**Band gap, electron affinity and ionisation energy of sheets that contain tin**

Calculated with PBEsol in ABINIT: band gap, electron affinity and ionisation energy of 7 sheets that contain tin.

| crystal | band gap (eV) | electron affinity (eV) | ionisation energy (eV) |
|---|---|---|---|
| GeSnSe4 | 0.2 | 5.5 | 5.72 |
| SnI2 | 2.0 | 3.9 | 5.83 |
| SnSe2 | 0.7 | 5.2 | 5.97 |
| GeSnS4 | 0.9 | 5.5 | 6.47 |
| HfSnS4 | 0.3 | 6.3 | 6.52 |
| SnO2 | 2.8 | 5.7 | 8.41 |
| GeSnO4 | 3.0 | 5.5 | 8.46 |

The table shows a tendency: a higher ionisation energy goes mostly with a larger band gap. Against the trend, HfSnS4 has a higher ionisation energy than SnI2, 6.52 eV against 5.83 eV, and a band gap that is smaller, 0.3 eV against 2.0 eV. Of all entries, GeSnO4 shows the largest band gap (3.0 eV) and GeSnSe4 the smallest (0.2 eV).